Using the unnamed code with r2SCAN, the longitudinal speed of sound and density were calculated for 8 crystals that contain cadmium, and the table below gives the values.

| crystal | structure | longitudinal speed of sound (km/s) | density (g/cm³) |
|---|---|---|---|
| K2ZnCdP2 | P-6m2 | 4.55 | 3.4 |
| CdHg3SeS3 | Amm2 | 3.31 | 6.9 |
| GaCdBiTe | R3m | 3.22 | 6.4 |
| CdTe | P3_221 | 3.31 | 6.3 |
| Cd3SeS2 | P-3m1 | 4.50 | 6.3 |
| HgCdSe2 | Cm | 3.22 | 6.7 |
| KCdF3 | cubic perovskite | 4.88 | 4.1 |
| ZnCdO2 | R-3m | 5.59 | 7.7 |

With 7.7 g/cm³, ZnCdO2 shows the highest density of the set, whereas K2ZnCdP2, at 3.4 g/cm³, shows the lowest density. Here, longitudinal speed of sound and density vary without any clear connection between them.